For 10 films with (100) faces, we report the ionisation energy, electron affinity and band gap as obtained from calculations with TPSS, run in VASP 6.6.1. The calculations start from crystal structures that had previously been relaxed with PBEsol.

| crystal | crystal structure | film | ionisation energy (eV) | electron affinity (eV) | band gap (eV) |
|---|---|---|---|---|---|
| Sr2Li2TeC(100) | Pmn2_1 | 8.2 Å | 2.3 | 2.00 | 0.336 |
| Ga3In2As4P(100) | I-4m2 | 8.2 Å | 4.9 | 3.88 | 1.032 |
| Al2GaAs3(100) | I-4m2 | 10.0 Å | 5.2 | 4.45 | 0.784 |
| HgCdTe2(100) | Pmn2_1 | 6.9 Å | 5.3 | 3.68 | 1.601 |
| ZnCd2SeS2(100) | I-4m2 | 8.1 Å | 5.7 | 3.98 | 1.734 |
| BaSrZr2O6(100) | I-42m | 8.7 Å | 5.8 | 2.00 | 3.755 |
| Ga2InN3(100) | Cmc2_1 | 14.9 Å | 6.0 | 4.81 | 1.187 |
| ZnCl2(100) | Pna2_1 | 9.6 Å | 7.2 | 3.58 | 3.586 |
| HfTiO4(100) | Pmn2_1 | 7.8 Å | 7.4 | 3.34 | 4.050 |
| SnSiO4(100) | Pmn2_1 | 5.9 Å | 7.6 | 5.96 | 1.592 |

The band gap ranges from 0.336 eV for Sr2Li2TeC(100) up to 4.050 eV for HfTiO4(100). Across the table, crystals with a larger band gap tend to have a higher ionisation energy as well, although the trend is not strict. Set against SnSiO4(100), BaSrZr2O6(100) breaks the pattern: with 3.755 eV its band gap is larger than the 1.592 eV of SnSiO4(100), but with 5.8 eV its ionisation energy is lower than the 7.6 eV of SnSiO4(100). The mean band gap is 3.132 eV among the 3 crystals that contain oxygen and 1.466 eV among the rest.